### Calculated surface energy, electron affinity and ionisation energy for films with (110) faces that contain nitrogen

Each row below is one of 7 films with (110) faces that contain nitrogen, with its surface energy, electron affinity and ionisation energy as calculated by GPAW using LDA.

```
crystal       crystal structure    film  surface energy (J/m²)  electron affinity (eV)  ionisation energy (eV)
InAlN2(110)               I-42d   6.6 Å                  2.096                    4.49                   5.529
Si2N2O(110)              Cmc2_1   4.7 Å                  2.038                    3.63                   7.029
CuPN2(110)                I-42d   9.3 Å                  1.959                    4.32                   5.993
LuYN2(110)               P4/mmm   7.1 Å                  1.340                    3.34                   3.363
Sc2InN3(110)             I4/mmm   6.7 Å                  1.274                    3.00                   4.362
ScInN2(110)              P4/mmm  11.3 Å                  1.189                    3.94                   4.070
LaLuN2(110)              P4/mmm   5.0 Å                  0.637                    2.43                   2.564
```

- On the whole, ionisation energy and surface energy rise together here: a higher ionisation energy usually comes with a higher surface energy.
- The trend does not hold for Si2N2O(110) and InAlN2(110). Si2N2O(110) has a higher ionisation energy than InAlN2(110) (7.029 eV and 5.529 eV). Its surface energy of 2.038 J/m² is still lower than the 2.096 J/m² of InAlN2(110).
- Of all entries, LaLuN2(110) has the lowest ionisation energy and Si2N2O(110) the highest, at 2.564 eV and 7.029 eV respectively.